### Calculated mean nearest-neighbour distance and density of states near the Fermi level of films that contain silver

The mean nearest-neighbour distance and density of states near the Fermi level of 15 films that contain silver were calculated with PBEsol in the unnamed plane-wave code and are listed below.

```
crystal             crystal structure                     film  mean nearest-neighbour distance (Å)  DOS within 0.2 eV of the Fermi level (states/eV per atom)
ZrAg(001)                      P4/nmm                    6.5 Å                                2.857                                                      2.056
Th4AgHg(101)                        –   9 Å, Hg at the surface                                3.068                                                      1.394
CoAg(11-20)                   WC type                    6.7 Å                                2.442                                                      1.141
Sc5NiAg4(110)                       –   9 Å, Ag at the surface                                2.735                                                      0.984
TiNbAl2Ag4(110)                     –   8 Å, Nb at the surface                                2.696                                                      0.821
In4CuAg(100)                     I422                   10.2 Å                                2.720                                                      0.455
ZnCuAgPt(110)                    Pmm2                    6.7 Å                                2.600                                                      0.442
Zn3Ga3AgAu2(10-10)                  –  12 Å, Ag at the surface                                2.640                                                      0.342
Al2CuAg(110)                     Pmmm                    8.2 Å                                2.592                                                      0.333
Cu2Ag3(111)                         –  12 Å, Cu at the surface                                2.680                                                      0.309
CrAg2O2(10-10)                      –  10 Å, Ag at the surface                                2.036                                                      0.308
CuAg2Sn(100)                   P2_1/m                   14.6 Å                                2.719                                                      0.299
Ag3Au2(0001)                        –  12 Å, Ag at the surface                                2.865                                                      0.281
ThAgPO(100)                    P4/nmm                    5.9 Å                                2.390                                                      0.280
In5AgTe3(110)                       –  12 Å, Ag at the surface                                2.884                                                      0.184
```

Mean nearest-neighbour distance: maximum 3.068 Å (Th4AgHg(101)), minimum 2.036 Å (CrAg2O2(10-10)). No clear link between mean nearest-neighbour distance and density of states near the Fermi level is visible here. Similar mean nearest-neighbour distance, different density of states near the Fermi level: ZrAg(001) has 2.857 Å and 2.056 states/eV per atom, Ag3Au2(0001) has 2.865 Å and 0.281 states/eV per atom.